# Results for crystals of space group P4/nmm: density, density of states near the Fermi level and volume per atom

For 12 crystals of space group P4/nmm I calculated the density, density of states near the Fermi level and volume per atom with AM05, using VASP, and the following table sets out the results. The mean atomic mass is taken from the formula, so it is not a calculated result like the rest of the table.

| crystal | mean atomic mass (u) | density (g/cm³) | DOS within 0.2 eV of the Fermi level (states/eV per atom) | volume per atom (Å³) |
|---|---|---|---|---|
| CaZn2Si2 | 45.4 | 4.296 | 0.21 | 17.547 |
| LaMnPO | 60.2 | 6.149 | 0.59 | 16.258 |
| BaMgSi | 63.2 | 3.829 | 0.11 | 27.428 |
| BaMgGa | 77.1 | 4.301 | 0.76 | 29.776 |
| NiRuGe | 77.5 | 10.047 | 1.28 | 12.803 |
| CoPdGe | 79.3 | 10.017 | 0.98 | 13.150 |
| Cu2Sb | 83.0 | 8.748 | 0.28 | 15.746 |
| NbPdGe | 90.7 | 9.261 | 0.67 | 16.254 |
| AgMo | 101.9 | 10.474 | 0.76 | 16.157 |
| NiIrGe | 107.8 | 13.758 | 0.90 | 13.016 |
| NiPtGe | 108.8 | 13.502 | 0.16 | 13.381 |
| CaZn2Pb2 | 117.0 | 7.707 | 0.29 | 25.217 |

The density ranges from 3.829 g/cm³ for BaMgSi up to 13.758 g/cm³ for NiIrGe. If I compare two crystals from the table, the one with the higher density more often than not has the smaller volume per atom. Not every pair fits. For AgMo and CoPdGe the density is 10.474 g/cm³ and 10.017 g/cm³, the volume per atom 16.157 Å³ and 13.150 Å³, so AgMo has the larger volume per atom in spite of its higher density. For AgMo the volume per atom is larger than for CoPdGe, yet the density is higher. I attribute this to the heavier atoms of AgMo: 101.9 u on average, compared with 79.3 u. Here is another case that does not fit. Compared with NiRuGe, NiPtGe has the higher density, 13.502 g/cm³ against 10.047 g/cm³, and still its volume per atom is larger: 13.381 Å³ as opposed to 12.803 Å³. Why is NiPtGe the denser one despite its larger volume per atom? Its mean atomic mass of 108.8 u exceeds the 77.5 u of NiRuGe, and that outweighs the extra volume.